## Crystals that contain selenium: computed formation energy and mean nearest-neighbour distance

For 11 crystals that contain selenium, the formation energy and mean nearest-neighbour distance given here come from LDA calculations run in CP2K. Mean atomic masses are taken from the formulas, not from the calculations.

\begin{tabular}{lrrrr}
\hline
crystal & structure & mean atomic mass (u) & formation energy (eV/atom) & mean nearest-neighbour distance (Å) \\
\hline
Al2SeS & P3m1 & 41.25 & -0.845 & 2.36 \\
Zn3SeS2 & P2/m & 56.54 & -0.574 & 2.39 \\
GaInSeS2 & Cmc2\_1 & 65.53 & -0.696 & 2.35 \\
ZnCdSeS & Pmm2 & 72.21 & -0.683 & 2.40 \\
ZnSe2 & CdI2 type & 74.44 & -0.157 & 2.55 \\
Ga4Te2SeS & P3m1 & 80.64 & -0.445 & 2.47 \\
Sn4Pb4TeSe3S4 & I4/mmm & 112.27 & -0.453 & 2.93 \\
CdPbSe2 & R-3m & 119.39 & -0.478 & 2.86 \\
BiSbSe2 & P3m1 & 122.17 & -0.229 & 2.87 \\
HgPbSe2 & P-4m2 & 141.43 & -0.159 & 2.71 \\
Bi4Te4SeS & P2/m & 145.74 & -0.278 & 3.01 \\
\hline
\end{tabular}

In general, the mean atomic mass is higher where the mean nearest-neighbour distance is larger. The tendency does not hold for Sn4Pb4TeSe3S4 and HgPbSe2. With a larger mean nearest-neighbour distance (2.93 Å against 2.71 Å), Sn4Pb4TeSe3S4 still has a lower mean atomic mass (112.27 u against 141.43 u). Among these crystals, the largest mean nearest-neighbour distance belongs to Bi4Te4SeS and the smallest mean nearest-neighbour distance to GaInSeS2.

Calculations of this kind do not show whether all of these crystals can be made. Some of them exist only on paper.